Listed here are net spin moments per atom for 8 crystals of space group P3m1 that contain iridium. They were obtained from calculations with VASP 6.6.1 at the r2SCAN level. Structures were taken from a prior relaxation with PBEsol. Mean atomic masses in the table are derived from the formulae, not from the calculations.

| crystal | net moment per atom (μB) | mean atomic mass (u) |
|---|---|---|
| NiIr | 0.3 | 125.5 |
| CoIr | 1.0 | 125.6 |
| Al3CoNiIr | 0.2 | 65.1 |
| Co3Ir | 1.5 | 92.3 |
| NiCuIr | 0.3 | 104.8 |
| Al3CoIr4 | 0.1 | 113.6 |
| CoIrRu | 0.0 | 117.4 |
| Co2NiIr | 1.3 | 92.2 |

Of the crystals listed, Co3Ir has the largest net spin moment per atom, at 1.5 μB, and CoIrRu the smallest, at 0.0 μB. The net spin moment per atom and the mean atomic mass show no consistent trend with respect to each other here.